This table collects band gap and effective hole mass for 13 crystals that contain sulfur, each calculated with rev-vdW-DF2 in VASP. Before these calculations, all structures had been relaxed with PBEsol.

| crystal | structure | band gap (eV) | hole mass (mₑ) |
|---|---|---|---|
| Nb2S5 | Pmmn | 0.54 | 2.3 |
| Al2S3 | Cc | 2.91 | 1.4 |
| Al2Ga2Se5S | Cm | 0.73 | 1.0 |
| K2Hg3Pb2S8 | C2 | 0.78 | 0.9 |
| K2Hg3Ge2S8 | C2 | 1.42 | 0.8 |
| Al2Ga2Se3S3 | Cm | 0.82 | 0.8 |
| Ga2S3 | Cc | 1.78 | 0.7 |
| In2S3 | Cc | 1.53 | 0.6 |
| ZnPbS2 | R3m | 0.63 | 0.6 |
| ZnS | wurtzite | 2.20 | 0.4 |
| Li2HgSnSe3S | Cm | 0.89 | 0.4 |
| Ga2CS | R3m | 0.86 | 0.3 |
| Ge3TeSeS | Cm | 0.32 | 0.1 |

Nb2S5 and Ge3TeSeS mark the two ends of the range in effective hole mass, with 2.3 mₑ and 0.1 mₑ. Sorting the table by band gap leaves the effective hole mass without any clear pattern.